All values in the table were calculated with LDA in GPAW with local orbitals and give the band gap and effective hole mass of 7 crystals that contain bromine. Structural relaxation was carried out beforehand with rev-vdW-DF2.

| crystal | structure | band gap (eV) | hole mass (mₑ) |
|---|---|---|---|
| BrF3 | Cmc2_1 | 1.790 | 2.04 |
| Co2BrCl5 | Amm2 | 0.594 | 6.28 |
| GePbPBr | Pmn2_1 | 0.412 | 0.38 |
| CoBr2Cl | Cmcm | 0.457 | 3.28 |
| Co2Br5Cl | Amm2 | 0.494 | 3.25 |
| In2PBr | P-6m2 | 0.479 | 0.98 |
| CaZnBr4 | P2/m | 2.662 | 0.86 |

Of all entries, CaZnBr4 has the largest band gap and GePbPBr the smallest band gap, with 2.662 eV and 0.412 eV. No clear relation between band gap and effective hole mass appears in these data. Crystals that contain chlorine (3 in the table) average 0.515 eV in band gap, the others 1.336 eV.